### Calculated lattice parameter a, minimum optical phonon frequency and density of crystals of space group P6_3/mmc that contain tin

The following table collects lattice parameter a, minimum optical phonon frequency and density for 6 crystals of space group P6_3/mmc that contain tin. These are calculated values, obtained with r2SCAN using VASP 6.6.1.

| crystal | a (Å) | min. optical phonon at Γ (cm⁻¹) | density (g/cm³) |
|---|---|---|---|
| SrAlSn | 4.61 | 41 | 4.48 |
| TiSn | 4.78 | 60 | 5.13 |
| SrGaSn | 4.56 | 36 | 5.37 |
| SrInSn | 4.82 | 33 | 5.62 |
| Nb2SnC | 3.26 | 76 | 8.27 |
| TaSn | 4.80 | -45 | 9.12 |

The minimum optical phonon frequency ranges from -45 cm⁻¹ for TaSn to 76 cm⁻¹ for Nb2SnC. If we compare the minimum optical phonon frequency with the lattice parameter a, we see a general tendency for a higher minimum optical phonon frequency to come with a smaller lattice parameter a. An exception is TiSn. Its minimum optical phonon frequency (60 cm⁻¹) is higher than that of SrGaSn (36 cm⁻¹), while its lattice parameter a (4.78 Å) is larger than that of SrGaSn (4.56 Å). The series SrAlSn 41 cm⁻¹, SrGaSn 36 cm⁻¹, SrInSn 33 cm⁻¹ differs in a single element, taken further down the same group each time. Along it the minimum optical phonon frequency drops at every step.

When reading the phonon frequencies in the table, keep in mind that a negative number marks an imaginary frequency. A structure with an imaginary frequency is not stable in that form.